### Computed volume per atom and Poisson's ratio for crystals of space group Pm that contain germanium

In this table, 15 crystals of space group Pm that contain germanium appear with their volume per atom and Poisson's ratio. None of the numbers were measured. All were calculated with PET-OMat-S in UPET 0.3.1.

<table>
<tr><th>crystal</th><th>volume per atom (Å³)</th><th>Poisson's ratio</th></tr>
<tr><td>Ni7PtSi3Ge</td><td>11.781</td><td>0.388</td></tr>
<tr><td>Zn3Ni3Ge2</td><td>13.035</td><td>0.378</td></tr>
<tr><td>Ni2Ru2Si3Ge</td><td>13.334</td><td>0.298</td></tr>
<tr><td>Ni3IrSi2Ge2</td><td>13.573</td><td>0.323</td></tr>
<tr><td>Ti2V2Si3Ge</td><td>14.384</td><td>0.274</td></tr>
<tr><td>CoPd3Si3Ge</td><td>14.586</td><td>0.328</td></tr>
<tr><td>Ir4Si3Ge</td><td>14.935</td><td>0.323</td></tr>
<tr><td>NiPt3Si2Ge2</td><td>15.322</td><td>0.346</td></tr>
<tr><td>Ti3WSi2Ge2</td><td>15.528</td><td>0.326</td></tr>
<tr><td>PdPtGe</td><td>15.714</td><td>0.399</td></tr>
<tr><td>Ti4Nb4Si5Ge3</td><td>16.007</td><td>0.322</td></tr>
<tr><td>ZrTi3Si2Ge2</td><td>16.332</td><td>0.270</td></tr>
<tr><td>ZrPt7Si5Ge3</td><td>16.454</td><td>0.371</td></tr>
<tr><td>Ti2PdPtGe4</td><td>16.983</td><td>0.363</td></tr>
<tr><td>Ca2ZnGe3H2</td><td>17.823</td><td>0.262</td></tr>
</table>

The highest Poisson's ratio in the table belongs to PdPtGe, at 0.399, and the lowest to Ca2ZnGe3H2, at 0.262. Knowing the volume per atom of a crystal here says little about its Poisson's ratio. A mean Poisson's ratio of 0.373 is found for the 5 crystals that contain platinum, and one of 0.310 for all others.